In this experiment 8 crystals that contain platinum were calculated with rSCAN in GPAW, and their Fermi velocity and density of states near the Fermi level are set out below. No relaxation was performed at this stage. The structures had already been relaxed with PBE+D3(BJ). The column of mean atomic mass derives from the formula alone, not from the calculations.

| crystal | structure | mean Fermi velocity (×10⁵ m/s) | DOS within 0.2 eV of the Fermi level (states/eV per atom) | mean atomic mass (u) |
|---|---|---|---|---|
| PtAs2 | I4/mmm | 7.20 | 0.43 | 115.0 |
| PtSe2 | CdI2 type | 4.55 | 0.21 | 117.7 |
| PtTeSe | P3m1 | 5.46 | 0.30 | 133.9 |
| PtSn2 | I4/mmm | 9.03 | 0.50 | 144.2 |
| PtSb2 | I4/mmm | 7.86 | 0.40 | 146.2 |
| PtTe2 | CdI2 type | 5.95 | 0.39 | 150.1 |
| PtPb2 | I4/mmm | 7.84 | 0.57 | 203.2 |
| PtBi2 | I4/mmm | 8.28 | 0.41 | 204.3 |

Sorting the table by density of states near the Fermi level shows the Fermi velocity increasing for the most part. A departure from this is found for PtAs2 and PtSb2. Although the density of states near the Fermi level of PtAs2 is higher (0.43 states/eV per atom versus 0.40 states/eV per atom), its Fermi velocity is lower (7.20 ×10⁵ m/s versus 7.86 ×10⁵ m/s). PtPb2 shows the highest density of states near the Fermi level in the table (0.57 states/eV per atom), PtSe2 the lowest (0.21 states/eV per atom).